Each of the 7 sheets that contain tellurium in this table has its interlayer binding energy and ionisation energy given, calculated with rev-vdW-DF2 in Quantum ESPRESSO.

| crystal | form | binding energy of the two layers (J/m²) | ionisation energy (eV) |
|---|---|---|---|
| GeBi2Te4 | parallel, Te over Te | 0.1871 | 5.3 |
| MoTe2 | turned 180°, Te over a hollow | 0.2885 | 5.1 |
| PbSb2Te4 | parallel, Te over Sb | 0.2981 | 5.0 |
| SnBiSbTe4 | turned 180°, Te over Sb | 0.3096 | 5.0 |
| PbBi2Te4 | parallel, Te over a deeper Te | 0.3304 | 5.2 |
| SnSb2Te4 | parallel, Te over a deeper Te | 0.3519 | 4.9 |
| WTe2 | turned 180°, Te over W | 0.3617 | 4.9 |

- Crystals with a higher interlayer binding energy mostly have a lower ionisation energy.
- PbBi2Te4 and PbSb2Te4 go against this. PbBi2Te4 has the higher interlayer binding energy, 0.3304 J/m² to 0.2981 J/m², while its ionisation energy of 5.2 eV is higher than the 5.0 eV of PbSb2Te4.
- Mean ionisation energy: 5.2 eV for the 3 crystals that contain bismuth, 5.0 eV for all others.